Crystals that contain carbon: mean nearest-neighbour distance and density

Listed below are 16 crystals that contain carbon with their mean nearest-neighbour distance and density, as obtained from PET-OMAD-S calculations in UPET 0.3.1. The mean atomic mass derives from the composition alone and was not part of the calculations.

```json
[
  {"crystal": "AlW3C2", "structure": "P6_3/mmc", "mean nearest-neighbour distance (Å)": 2.23, "density (g/cm³)": 13.70, "mean atomic mass (u)": 100.4},
  {"crystal": "WC", "structure": "P6_3mc", "mean nearest-neighbour distance (Å)": 2.01, "density (g/cm³)": 12.94, "mean atomic mass (u)": 97.9},
  {"crystal": "Ta3NbC2N2", "structure": "I4/mmm", "mean nearest-neighbour distance (Å)": 2.20, "density (g/cm³)": 13.34, "mean atomic mass (u)": 86.0},
  {"crystal": "HfTa2Nb2C5", "structure": "C2/m", "mean nearest-neighbour distance (Å)": 2.22, "density (g/cm³)": 11.66, "mean atomic mass (u)": 78.6},
  {"crystal": "Hf2TiMoC4", "structure": "C2/m", "mean nearest-neighbour distance (Å)": 2.20, "density (g/cm³)": 10.32, "mean atomic mass (u)": 68.6},
  {"crystal": "Zr2C", "structure": "R-3m", "mean nearest-neighbour distance (Å)": 2.28, "density (g/cm³)": 6.37, "mean atomic mass (u)": 64.8},
  {"crystal": "TiTaC2", "structure": "I4_1/amd", "mean nearest-neighbour distance (Å)": 2.17, "density (g/cm³)": 10.07, "mean atomic mass (u)": 63.2},
  {"crystal": "Hf3TiSi2C6", "structure": "P31m", "mean nearest-neighbour distance (Å)": 1.99, "density (g/cm³)": 7.57, "mean atomic mass (u)": 59.3},
  {"crystal": "NbSiGeC", "structure": "R3m", "mean nearest-neighbour distance (Å)": 2.05, "density (g/cm³)": 5.12, "mean atomic mass (u)": 51.4},
  {"crystal": "Ca2YPC", "structure": "P4/mmm", "mean nearest-neighbour distance (Å)": 2.58, "density (g/cm³)": 3.25, "mean atomic mass (u)": 42.4},
  {"crystal": "GaC", "structure": "P6_3/mmc", "mean nearest-neighbour distance (Å)": 1.98, "density (g/cm³)": 5.47, "mean atomic mass (u)": 40.9},
  {"crystal": "MoSiC2", "structure": "Ima2", "mean nearest-neighbour distance (Å)": 1.92, "density (g/cm³)": 5.34, "mean atomic mass (u)": 37.0},
  {"crystal": "ZrSi3C4", "structure": "P3m1", "mean nearest-neighbour distance (Å)": 1.94, "density (g/cm³)": 3.96, "mean atomic mass (u)": 27.9},
  {"crystal": "CaC2", "structure": "P-1", "mean nearest-neighbour distance (Å)": 1.69, "density (g/cm³)": 2.29, "mean atomic mass (u)": 21.4},
  {"crystal": "Al3B5C", "structure": "Amm2", "mean nearest-neighbour distance (Å)": 1.90, "density (g/cm³)": 3.22, "mean atomic mass (u)": 16.3},
  {"crystal": "SiC7", "structure": "P3m1", "mean nearest-neighbour distance (Å)": 1.57, "density (g/cm³)": 3.45, "mean atomic mass (u)": 14.0}
]
```

- The table shows a tendency for the mean nearest-neighbour distance to be larger in crystals whose mean atomic mass is higher.
- An exception is WC: its mean atomic mass is higher than that of Ca2YPC (97.9 u against 42.4 u), but its mean nearest-neighbour distance is smaller (2.01 Å against 2.58 Å).
- Of all entries, Ca2YPC has the largest mean nearest-neighbour distance, 2.58 Å, and SiC7 the smallest mean nearest-neighbour distance, 1.57 Å.

Some of these crystals exist only on paper, and calculations of this kind do not show which of them can be made.